The following table covers 9 crystals that contain palladium and gives their density, mean nearest-neighbour distance and formation energy as calculated with PBE in VASP. The calculations do not produce the mean atomic mass. The formula determines it.

<table>
<tr><th>crystal</th><th>structure</th><th>density (g/cm³)</th><th>mean nearest-neighbour distance (Å)</th><th>mean atomic mass (u)</th><th>formation energy (eV/atom)</th></tr>
<tr><td>Cu3Pd5</td><td>I4/mmm</td><td>10.58</td><td>2.7061</td><td>90.34</td><td>−0.080</td></tr>
<tr><td>PdTeSe</td><td>P2_1/c</td><td>7.47</td><td>2.5945</td><td>104.33</td><td>−0.246</td></tr>
<tr><td>Ni3PdGe4</td><td>P2_1/m</td><td>8.21</td><td>2.3948</td><td>71.63</td><td>−0.326</td></tr>
<tr><td>CoNi6PdSi4Ge4</td><td>Cm</td><td>7.20</td><td>2.3371</td><td>57.52</td><td>−0.400</td></tr>
<tr><td>PdPt3Sb8</td><td>R-3</td><td>9.84</td><td>2.7107</td><td>138.81</td><td>−0.439</td></tr>
<tr><td>MgPd3</td><td>I4/mmm</td><td>9.13</td><td>2.7952</td><td>85.89</td><td>−0.481</td></tr>
<tr><td>Pd2SiGe</td><td>P2_1/m</td><td>8.22</td><td>2.4779</td><td>78.39</td><td>−0.489</td></tr>
<tr><td>ZnAl3Pd12</td><td>P4/mmm</td><td>9.91</td><td>2.7451</td><td>88.96</td><td>−0.526</td></tr>
<tr><td>Na2PdO6</td><td>R-3</td><td>3.86</td><td>1.7144</td><td>27.60</td><td>−0.592</td></tr>
</table>

MgPd3 tops the table in mean nearest-neighbour distance with 2.7952 Å. Na2PdO6 sits at the bottom with 1.7144 Å. A larger mean nearest-neighbour distance usually goes with a higher density in this set. Compare MgPd3 and Cu3Pd5. The mean nearest-neighbour distance of MgPd3 is larger, 2.7952 Å against 2.7061 Å, yet its density of 9.13 g/cm³ is lower than the 10.58 g/cm³ of Cu3Pd5.